Calculated volume per atom and density for crystals of space group Amm2 that contain tin

Listed here are 9 crystals of space group Amm2 that contain tin together with their volume per atom and density. The values were computed with PBEsol in GPAW. The mean atomic mass in the table is not a result of the calculations. It follows directly from the chemical formula.

| crystal | mean atomic mass (u) | volume per atom (Å³) | density (g/cm³) |
|---|---|---|---|
| Mg14SnSb | 36.3 | 22.7 | 2.660 |
| Si15Sn | 33.7 | 20.9 | 2.687 |
| Si5Sn3 | 62.1 | 24.9 | 4.142 |
| Si3Ge4Sn | 61.7 | 23.1 | 4.443 |
| SiSn | 73.4 | 26.8 | 4.551 |
| HfTiSn2O6 | 56.0 | 13.4 | 6.932 |
| GeSnPb6 | 179.3 | 29.4 | 10.133 |
| AuPd5Sn2 | 120.8 | 16.1 | 12.454 |
| Zn3Pt10Sn3 | 156.4 | 15.7 | 16.595 |

The data show that a higher density is usually found alongside a higher mean atomic mass. An exception is found in Si5Sn3 and HfTiSn2O6: the mean atomic mass of Si5Sn3 is higher (62.1 u against 56.0 u), but its density of 4.142 g/cm³ is lower than the 6.932 g/cm³ of HfTiSn2O6. Si5Sn3 is the less dense of the two even though its atoms are heavier. The reason is that they take up more room, with a volume per atom of 24.9 Å³ against 13.4 Å³ for HfTiSn2O6. Since density is the mean atomic mass divided by the volume per atom, the larger volume outweighs the heavier atoms. The density ranges from 2.660 g/cm³ for Mg14SnSb to 16.595 g/cm³ for Zn3Pt10Sn3.